# Data brief on crystals that contain vanadium: maximum atomic spin moment and density of states near the Fermi level

The table lists 15 crystals that contain vanadium with their maximum atomic spin moment and density of states near the Fermi level. I calculated all values with WC in FLEUR MaX-R8.1. Structures had been relaxed with PBE prior to these runs.

```
crystal       structure  max. spin moment of an atom (μB)  DOS within 0.2 eV of the Fermi level (states/eV per atom)
Mg7V              Fm-3m                               2.6                                                        0.8
VNi2Sb          Heusler                               1.5                                                        1.1
VPt3         Cu3Au type                               1.4                                                        1.1
Zr2VN3           I4/mmm                               1.3                                                        0.5
ScHf2V             Pmm2                               1.2                                                        1.1
Nb3VN4            Pm-3m                               1.1                                                        0.6
VPd3             I4/mmm                               1.0                                                        1.0
VO2              rutile                               0.9                                                        0.5
TiVO4              Cmmm                               0.8                                                        0.5
ZrV                Cmmm                               0.7                                                        1.8
VFe2Sn          Heusler                               0.7                                                        1.1
Ti3V3Si2Ge        P-62m                               0.4                                                        1.1
Sc2V2SiGe          P4mm                               0.2                                                        0.9
Ta2NbV2CrC4          Pm                               0.0                                                        0.6
V6GaPb             Pm-3                               0.0                                                        1.8
```

Across this table, knowing the density of states near the Fermi level says little about the maximum atomic spin moment.